Calculations with PBEsol, run in VASP, supply the product of resistivity and mean free path and entropy at 298 K of the 17 crystals that contain titanium in the table.

```json
[
  {"crystal": "Ti2N", "structure": "rutile", "resistivity × mean free path (×10⁻¹⁶ Ω m²)": 12.54, "entropy at 298 K (J/(K·mol of atoms))": 17.18},
  {"crystal": "TiMo", "structure": "CsCl type", "resistivity × mean free path (×10⁻¹⁶ Ω m²)": 3.64, "entropy at 298 K (J/(K·mol of atoms))": 34.24},
  {"crystal": "HfTi2C3", "structure": "I4/mmm", "resistivity × mean free path (×10⁻¹⁶ Ω m²)": 32.10, "entropy at 298 K (J/(K·mol of atoms))": 15.43},
  {"crystal": "ZrTiC2", "structure": "P4/mmm", "resistivity × mean free path (×10⁻¹⁶ Ω m²)": 26.51, "entropy at 298 K (J/(K·mol of atoms))": 15.03},
  {"crystal": "Hf2TiN3", "structure": "I4/mmm", "resistivity × mean free path (×10⁻¹⁶ Ω m²)": 7.84, "entropy at 298 K (J/(K·mol of atoms))": 20.16},
  {"crystal": "Ti2CuRu", "structure": "P4/mmm", "resistivity × mean free path (×10⁻¹⁶ Ω m²)": 8.76, "entropy at 298 K (J/(K·mol of atoms))": 31.69},
  {"crystal": "Ti2TaC2N", "structure": "P-3m1", "resistivity × mean free path (×10⁻¹⁶ Ω m²)": 8.46, "entropy at 298 K (J/(K·mol of atoms))": 15.85},
  {"crystal": "Ti2NbCN2", "structure": "I4mm", "resistivity × mean free path (×10⁻¹⁶ Ω m²)": 7.93, "entropy at 298 K (J/(K·mol of atoms))": 16.44},
  {"crystal": "TiSi2", "structure": "Fddd", "resistivity × mean free path (×10⁻¹⁶ Ω m²)": 12.25, "entropy at 298 K (J/(K·mol of atoms))": 20.48},
  {"crystal": "TiMo3", "structure": "Cmmm", "resistivity × mean free path (×10⁻¹⁶ Ω m²)": 6.73, "entropy at 298 K (J/(K·mol of atoms))": 28.59},
  {"crystal": "TiTaCu2", "structure": "Pmmm", "resistivity × mean free path (×10⁻¹⁶ Ω m²)": 6.61, "entropy at 298 K (J/(K·mol of atoms))": 34.51},
  {"crystal": "NaTiS2", "structure": "R-3m", "resistivity × mean free path (×10⁻¹⁶ Ω m²)": 16.26, "entropy at 298 K (J/(K·mol of atoms))": 28.03},
  {"crystal": "TiAlRu2", "structure": "Heusler", "resistivity × mean free path (×10⁻¹⁶ Ω m²)": 8.03, "entropy at 298 K (J/(K·mol of atoms))": 26.40},
  {"crystal": "Ti3AlC", "structure": "Pm-3m", "resistivity × mean free path (×10⁻¹⁶ Ω m²)": 15.91, "entropy at 298 K (J/(K·mol of atoms))": 21.58},
  {"crystal": "Zr2TiN3", "structure": "I4/mmm", "resistivity × mean free path (×10⁻¹⁶ Ω m²)": 7.47, "entropy at 298 K (J/(K·mol of atoms))": 18.70},
  {"crystal": "HfTiC2", "structure": "P4/mmm", "resistivity × mean free path (×10⁻¹⁶ Ω m²)": 25.31, "entropy at 298 K (J/(K·mol of atoms))": 16.30},
  {"crystal": "ZrTi2C3", "structure": "Immm", "resistivity × mean free path (×10⁻¹⁶ Ω m²)": 27.79, "entropy at 298 K (J/(K·mol of atoms))": 14.44}
]
```

A higher entropy at 298 K usually goes with a smaller product of resistivity and mean free path, although the trend is not strict. NaTiS2 and Ti2NbCN2 run against this trend: NaTiS2 has the higher entropy at 298 K (28.03 J/(K·mol of atoms) against 16.44 J/(K·mol of atoms)), yet its product of resistivity and mean free path is larger, 16.26 ×10⁻¹⁶ Ω m² against 7.93 ×10⁻¹⁶ Ω m². Of all entries, TiTaCu2 shows the highest entropy at 298 K (34.51 J/(K·mol of atoms)), while ZrTi2C3 shows the lowest (14.44 J/(K·mol of atoms)).